### Band gap, volume per atom, density and formation energy computed for a set of crystals that contain barium

Listed below are 8 crystals that contain barium with their band gap, volume per atom, density and formation energy, all calculated with r2SCAN using the unnamed code.

| crystal | structure | band gap (eV) | volume per atom (Å³) | density (g/cm³) | formation energy (eV/atom) |
|---|---|---|---|---|---|
| Ba3C | P6_3/mcm | 0.0 | 48.67 | 3.62 | 0.2449 |
| Ba3N | P6_3/mcm | 0.0 | 46.03 | 3.84 | -0.4542 |
| BaZrS3 | P6_3/mmc | 0.3 | 25.83 | 4.18 | -2.0881 |
| BaSrZrSnO6 | P4_2/mmc | 5.0 | 14.13 | 6.24 | -3.0383 |
| BaSr3Nb2Al2O12 | I4mm | 0.8 | 12.25 | 5.64 | -3.2178 |
| BaSrTiNbO6 | F-43m | 0.0 | 12.92 | 5.93 | -3.2860 |
| Ba2CaTi3O9 | P-3m1 | 2.2 | 12.32 | 5.41 | -3.3853 |
| Ba3HfTi2O9 | Cmmm | 2.5 | 13.35 | 6.88 | -3.4796 |

A larger band gap mostly goes with a higher density in this table. Compared with BaSrTiNbO6, BaZrS3 goes against the tendency. Its band gap is larger (0.3 eV against 0.0 eV), but its density is lower (4.18 g/cm³ against 5.93 g/cm³). For the 5 crystals that contain oxygen, the mean band gap is 2.1 eV, against 0.1 eV for the rest.